## Formation energy and volume per atom calculated for crystals that contain germanium

We consider 13 crystals that contain germanium. Their formation energy and volume per atom were calculated at the PBE level with VASP 6.6.1 and are listed in the table. Only the mean atomic mass is not a computed quantity here, as it is determined by the formula.

| crystal | structure | formation energy (eV/atom) | mean atomic mass (u) | volume per atom (Å³) |
|---|---|---|---|---|
| SiGeSn2O8 | I-4 | −1.76 | 39 | 10.5 |
| SmCo9Ge4 | I4/mcm | −0.26 | 69 | 13.1 |
| LuFe9Ge2 | I4_1/amd | −0.12 | 69 | 13.2 |
| Cu2GeSnO4 | P-3m1 | −0.83 | 48 | 14.5 |
| Hf3Co3Si2Ge | P-62m | −0.73 | 93 | 14.7 |
| Si5Ge3PbC3 | P3m1 | 0.48 | 50 | 17.2 |
| Er3Cr3Ge2As | P2_1/m | −0.51 | 98 | 19.2 |
| Ho4InNi2Ge4 | C2/m | −0.78 | 107 | 19.8 |
| Tb3NiSi2Ge | Pnma | −0.79 | 95 | 20.1 |
| GePb3S4 | P4/mmm | −0.41 | 103 | 25.6 |
| GeSb2Te3Se | Imm2 | −0.06 | 111 | 32.5 |
| La3AlGe | Pm-3m | −0.10 | 103 | 37.5 |
| GeSn6Pb9 | R3m | 0.18 | 166 | 40.0 |

The volume per atom ranges from 10.5 Å³ for SiGeSn2O8 to 40.0 Å³ for GeSn6Pb9. Crystals with a higher mean atomic mass tend to have a larger volume per atom as well, although the trend is not strict. Compared with Cu2GeSnO4, SmCo9Ge4 has a higher mean atomic mass (69 u versus 48 u) but a volume per atom that is smaller (13.1 Å³ versus 14.5 Å³), contrary to the general tendency.